The substitution energy, distance to the site's neighbours and change in volume per atom of 9 point defects in crystals that contain antimony have been calculated with PET-OMat-S, using UPET 0.3.1. The results are collected in the following table.

```
crystal       crystal structure                      defect  substitution energy (eV)  mean distance to neighbours (Å)  change in volume (%)
Mg2CuAgSb2                  R3m  Zn-doped, cell of 24 atoms                      0.56                            2.828                   1.8
Al5Ga2Sb2As5                R3m  Sn-doped, cell of 42 atoms                      1.13                            2.746                   1.3
Al2SbAs                      Cm  Se-doped, cell of 24 atoms                      0.04                            2.648                   0.6
Al3GaSb2P2                P-4m2   S-doped, cell of 32 atoms                     -0.06                            2.512                   0.1
Al3GaSb2As2                Fmm2  Si-doped, cell of 32 atoms                      0.97                            2.543                  -0.4
InBSb2                    P-4m2  Ge-doped, cell of 32 atoms                      0.34                            2.715                  -0.9
GeSb2Te4                   R-3m  As-doped, cell of 28 atoms                     -0.02                            2.990                  -1.1
Sr4Sn2BiSbP4               I4mm  Ca-doped, cell of 24 atoms                      0.15                            3.115                  -1.2
ScSbO4                      I-4  Cd-doped, cell of 48 atoms                      7.38                            2.183                  -2.3
```

In this set, the change in volume per atom and the distance to the site's neighbours appear to be unrelated. Averaged over the 4 crystals that contain aluminium, the change in volume per atom is 0.4 %, while the remaining crystals average -0.7 %. For Zn-doped Mg2CuAgSb2 a change in volume per atom of 1.8 % was obtained, the largest in the set, and for Cd-doped ScSbO4 one of -2.3 %, the smallest. Neutral defects are considered throughout, with energies referred to the pure elements as the source and sink of the exchanged atoms.